This table contains calculated values of density and volume per atom for 11 crystals that contain tin. The calculations used PBE and were carried out in the unnamed plane-wave code. Mean atomic masses are obtained from the formulas, not from the calculations.

| crystal | density (g/cm³) | mean atomic mass (u) | volume per atom (Å³) |
|---|---|---|---|
| SnSe (zinc blende) | 4.2 | 98.8 | 38.93 |
| Sr2SnO3 (Cmmm) | 3.2 | 57.0 | 29.67 |
| Ge3Sn2 (P4/mmm) | 6.0 | 91.1 | 25.10 |
| Ge2Sn (CdI2 type) | 6.3 | 88.0 | 23.19 |
| CuSn2 (P-6m2) | 7.4 | 100.3 | 22.43 |
| SnPb5O6 (P4mm) | 7.8 | 104.2 | 22.28 |
| YSnSbC2 (P4/mmm) | 5.3 | 70.7 | 22.25 |
| TiSn (rock salt) | 6.3 | 83.3 | 21.96 |
| SnF (P4/mmm) | 5.2 | 68.9 | 21.83 |
| SnO (Cmmm) | 5.5 | 67.4 | 20.42 |
| SnH3 (ReO3 type) | 3.2 | 30.4 | 15.56 |

Crystals with a higher density mostly have a higher mean atomic mass as well. TiSn and SnSe deviate from this tendency. TiSn has the higher density of the two (6.3 g/cm³ against 4.2 g/cm³), yet its mean atomic mass is lower than that of SnSe (83.3 u against 98.8 u). SnSe is less dense than TiSn although its atoms are heavier. The reason is the larger volume per atom of SnSe: 38.93 Å³ against 21.96 Å³. Since density is mean atomic mass divided by volume per atom, the larger volume more than offsets the higher mass.

As usual for PBE, volumes are expected to be slightly larger, and densities slightly lower, than measured values.